The entries of the following table give the Fermi velocity, bulk modulus and formation energy of 6 crystals that contain palladium, as computed with PBE in SIESTA.

\begin{tabular}{lrrr}
\hline
crystal & mean Fermi velocity (×10⁵ m/s) & bulk modulus (GPa) & formation energy (eV/atom) \\
\hline
Cd3Pd (Cu3Au type) & 12.2 & 92.2 & -0.3042 \\
ZnAlPd (half-Heusler) & 10.3 & 98.7 & -0.4356 \\
MgPd (CsCl type) & 8.3 & 94.2 & -0.7268 \\
PdPtBiSb (P3m1) & 7.0 & 104.0 & -0.2851 \\
PdPtSi (half-Heusler) & 6.5 & 175.2 & -0.6174 \\
InAu2Pd (Pmmm) & 6.5 & 135.2 & -0.2829 \\
\hline
\end{tabular}

In these crystals, a higher Fermi velocity generally goes along with a lower bulk modulus. Comparing ZnAlPd with MgPd shows a departure from the tendency: ZnAlPd has the higher Fermi velocity (10.3 ×10⁵ m/s versus 8.3 ×10⁵ m/s) but the higher bulk modulus (98.7 GPa versus 94.2 GPa).